**Comparison of crystals of space group P-6m2 that contain arsenic by mean nearest-neighbour distances**

For 19 crystals of space group P-6m2 that contain arsenic, the mean nearest-neighbour distances given below were calculated with PBE+D3(BJ) in Quantum ESPRESSO 7.5. The mean atomic mass is independent of the calculations, being determined by the formula.

```
crystal      mean atomic mass (u)  mean nearest-neighbour distance (Å)
Hg6AsP                      163.7                               2.9684
K2Be2SbAs                    48.8                               2.6946
Na2Be2SbAs                   43.4                               2.5685
Li2Be2SbAs                   38.1                               2.4572
Cu2AsCl                      59.4                               2.3119
AlBAs2                       46.9                               2.1935
AlAsPN                       36.7                               2.1678
AlGaAsN                      46.4                               2.1393
AlB2As3                      45.6                               2.0962
AlB3As4                      44.9                               2.0771
AlB5As6                      44.2                               2.0353
InBAsN                       53.6                               2.0111
AlB7As8                      43.9                               1.9843
GaBAsN                       42.4                               1.9020
AlBAsN                       31.7                               1.8760
Al2B2AsPN2                   26.2                               1.8524
Al4B4As3PN4                  28.9                               1.8517
Al4B4AsP3N4                  23.4                               1.8300
B4AsN3                       20.0                               1.6218
```

Hg6AsP has the largest mean nearest-neighbour distance in the table, at 2.9684 Å, and B4AsN3 the smallest, at 1.6218 Å. Ordered by mean atomic mass, the crystals fall roughly into the same order of mean nearest-neighbour distance. Compared with Na2Be2SbAs, InBAsN has a higher mean atomic mass (53.6 u against 43.4 u) but a smaller mean nearest-neighbour distance (2.0111 Å against 2.5685 Å), contrary to the trend.